This memo reports band gap, density, effective electron mass and volume per atom for 11 crystals that contain antimony. All values come from PBE calculations in the unnamed plane-wave code.

```
crystal            band gap (eV)  density (g/cm³)  electron mass (mₑ)  volume per atom (Å³)
Sb2Te2Se (P2_1/m)           0.30            5.793                 0.1                 33.12
Sb2Te2S (P2_1/m)            0.40            5.336                 0.2                 33.03
Al3InSb2P2 (R3m)            0.37            3.898                 0.1                 26.69
Na3SbSe3S (R3m)             1.11            3.595                 0.6                 26.54
Al5Sb2As2P (Cm)             1.00            3.661                 0.4                 25.36
K4VSbO6 (P3)                1.80            3.277                 1.6                 17.95
SrBiSbO6 (P312)             1.61            5.989                 0.4                 15.84
TaSn2SbO6 (I4/m)            0.65            7.206                 0.4                 14.66
ScPb2SbO6 (Fm-3m)           2.68            8.201                 0.3                 13.71
SbF3 (Fm-3m)                3.44            6.421                 0.5                 11.56
NaLiNbSbO6 (R3)             2.64            4.922                 0.6                 11.49
```

In general, where the effective electron mass is larger, the band gap is larger too. One exception is Na3SbSe3S compared with ScPb2SbO6. Its effective electron mass is larger (0.6 mₑ against 0.3 mₑ), while its band gap is smaller (1.11 eV against 2.68 eV). SbF3 and K4VSbO6 form another counterexample. K4VSbO6 carries the larger effective electron mass of the two, 1.6 mₑ to 0.5 mₑ, yet K4VSbO6 ends up with a smaller band gap, 1.80 eV versus 3.44 eV. Band gaps calculated with PBE usually come out smaller than measured ones.